### Effective hole mass and volume per atom of crystals that contain nitrogen: calculated values

For 10 crystals that contain nitrogen, I calculated the effective hole mass and volume per atom with BLYP in VASP. The results are in the table below.

```
crystal	structure	hole mass (mₑ)	volume per atom (Å³)
ZrCdN2	P3m1	0.43	14.728
Zr3Hf3N8	R-3m	0.65	13.919
MgZrN2	P3m1	0.58	13.184
ZrZnN2	P3m1	0.48	12.983
YScAlN3	Imm2	0.40	12.102
Zr3Si3N8	R-3m	0.66	11.436
MgCN2	R-3m	1.27	11.395
AlN	wurtzite	0.71	10.829
B2PN	P3m1	0.36	9.111
BN	zinc blende	0.54	6.059
```

In this table, the volume per atom and the effective hole mass do not appear to be related in any clear way. Although the volume per atom of Zr3Si3N8 and that of MgCN2 are almost equal, at 11.436 Å³ and 11.395 Å³, their effective hole mass differs clearly: 0.66 mₑ against 1.27 mₑ. It should be kept in mind that BLYP usually yields slightly larger volumes than measured, and hence slightly low densities.